Calculations with PBEsol, run in VASP, provide the volume per atom and density of the 12 crystals of three elements in the table below. Unlike the other columns, the mean atomic mass comes from the formula alone, not from the calculations.

```
crystal,structure,volume per atom (Å³),density (g/cm³),mean atomic mass (u)
Cd5Te4S,Imm2,32.1,5.715,110.45
SrWSe4,I4_1/a,28.9,5.616,97.89
Y2CdSe4,spinel,28.0,5.132,86.59
Cd3SbAs,Pm-3m,27.1,6.551,106.78
Zn5Te3Se2,R3m,25.7,5.605,86.76
PbSnS2,Cm,24.7,6.561,97.51
TaAsO,C2/m,20.1,7.493,90.62
ZnSn3O4,P-1,17.1,5.883,60.69
ZrTiC2,P6_3mc,12.9,5.265,40.78
Al4NiCu3,Pmmm,12.6,5.904,44.66
B3Sb2N5,R3m,9.4,6.082,34.60
VCrN2,Pmm2,8.1,6.738,32.74
```

The volume per atom ranges from 8.1 Å³ for VCrN2 to 32.1 Å³ for Cd5Te4S. The volume per atom and the mean atomic mass tend to rise together: a larger volume per atom usually comes with a higher mean atomic mass. Y2CdSe4 runs against this tendency: its volume per atom is larger than that of PbSnS2 (28.0 Å³ against 24.7 Å³), yet its mean atomic mass is lower (86.59 u against 97.51 u).